## Calculated mean nearest-neighbour distance and density: crystals that contain silicon

The table below collects the mean nearest-neighbour distance and density for 10 crystals that contain silicon, computed with PET-OMat-S in UPET. As for the mean atomic mass, that's read straight off the formula rather than computed. Here the calculations say nothing about whether each crystal can be made. Some of them exist only on paper.

| crystal | structure | mean nearest-neighbour distance (Å) | density (g/cm³) | mean atomic mass (u) |
|---|---|---|---|---|
| La2MgSiO6 | R-3 | 1.9710 | 6.2 | 42.6 |
| ZrTi3Si4 | Pm | 2.5177 | 4.6 | 43.4 |
| Zr2TiMoSi8 | P2 | 2.5589 | 5.0 | 45.9 |
| SiGe2C | Pmn2_1 | 2.0952 | 4.9 | 46.3 |
| Ti2Co2SiGe | P-6 | 2.4241 | 6.5 | 52.4 |
| MnFeRhSi | F-43m | 2.5079 | 8.3 | 60.4 |
| HfV3Si3Ge | Pm | 2.4818 | 6.9 | 61.0 |
| La2AlInSiGe | Imm2 | 2.7635 | 5.8 | 86.7 |
| TaIrSi2 | Pmn2_1 | 2.5527 | 12.3 | 107.3 |
| Pd3Pt3SiGe2 | P-6 | 2.4977 | 12.8 | 119.8 |

If we look down the density column, Pd3Pt3SiGe2 has the highest density, 12.8 g/cm³, while ZrTi3Si4 has the lowest density, 4.6 g/cm³. On the whole, mean atomic mass and density go up together, in the sense that crystals whose mean atomic mass is higher mostly have a higher density.

Take SiGe2C and La2MgSiO6, though. The mean atomic mass of SiGe2C is higher, 46.3 u to 42.6 u, but its density, at 4.9 g/cm³, is lower than the 6.2 g/cm³ of La2MgSiO6. The heavier atoms of SiGe2C would push its density up, but they take up more room, 15.64 Å³ per atom against 11.33 Å³ for La2MgSiO6. Density is mean atomic mass over volume per atom, so SiGe2C ends up less dense.